Using LDA in SIESTA 5.4.2, the bulk modulus and volume per atom were calculated for 13 crystals of the CsCl type, and these values make up the table below.

| crystal | bulk modulus (GPa) | volume per atom (Å³) |
|---|---|---|
| InTe | 49 | 27.165 |
| CaPd | 74 | 19.743 |
| MgAg | 88 | 17.072 |
| AuSn | 112 | 20.612 |
| InNi | 161 | 14.491 |
| ScRu | 172 | 15.507 |
| AlNi | 186 | 11.385 |
| MnNi | 192 | 11.339 |
| AlPt | 207 | 14.119 |
| CuPd | 209 | 12.568 |
| AlRu | 228 | 12.919 |
| NbW | 265 | 16.218 |
| VMn | 286 | 11.166 |

The bulk modulus and the volume per atom appear to be inversely linked, since a higher bulk modulus generally comes with a smaller volume per atom in this set. Not all crystals fit this pattern, as the case of NbW and AlNi shows: the bulk modulus of NbW is higher (265 GPa against 186 GPa), while its volume per atom is larger (16.218 Å³ against 11.385 Å³).